### Titanium-doped crystals that contain nitrogen: calculated distance to the site's neighbours, substitution energy and density of states near the Fermi level

The table below lists the distance to the site's neighbours, substitution energy and density of states near the Fermi level of 9 titanium-doped crystals that contain nitrogen, all of which were calculated with PBEsol in VASP 6.6.1.

| crystal | crystal structure | defect | mean distance to neighbours (Å) | substitution energy (eV) | DOS within 0.4 eV of the Fermi level (states/eV per atom) |
|---|---|---|---|---|---|
| Zr2CN | R-3m | Ti-doped, cell of 28 atoms | 2.249 | 0.520 | 0.26 |
| ZrHfN2 | P4/mmm | Ti-doped, cell of 32 atoms | 2.247 | 0.328 | 0.31 |
| ZrHf2CN2 | I4/mmm | Ti-doped, cell of 30 atoms | 2.235 | 0.096 | 0.23 |
| Zr2TaC2N | I4/mmm | Ti-doped, cell of 30 atoms | 2.232 | 0.162 | 0.29 |
| ZrMoN2 | P-6m2 | Ti-doped, cell of 36 atoms | 2.228 | -0.212 | 0.52 |
| ZrTaN2 | P-6m2 | Ti-doped, cell of 36 atoms | 2.226 | 0.104 | 0.37 |
| NbN | WC type | Ti-doped, cell of 36 atoms | 2.202 | -0.562 | 0.19 |
| YSc2N3 | P-3m1 | Ti-doped, cell of 36 atoms | 2.179 | -0.260 | 0.07 |
| TaMo3N4 | P-6m2 | Ti-doped, cell of 32 atoms | 2.156 | -1.101 | 0.34 |

On the whole, the distance to the site's neighbours is larger where the substitution energy is higher, even if not every pair of crystals follows this pattern. One pair that departs from this trend is Ti-doped Zr2TaC2N and Ti-doped ZrHf2CN2. Although the substitution energy of Ti-doped Zr2TaC2N is higher (0.162 eV compared with 0.096 eV), its distance to the site's neighbours of 2.232 Å is smaller than the 2.235 Å found for Ti-doped ZrHf2CN2. The distance to the site's neighbours spans a range from 2.156 Å for Ti-doped TaMo3N4 up to 2.249 Å for Ti-doped Zr2CN. If only the 6 crystals that contain zirconium are considered, the average distance to the site's neighbours is 2.236 Å, whereas the other crystals give an average of 2.179 Å.

The defects are neutral, and their energies refer to atoms exchanged with the pure elements.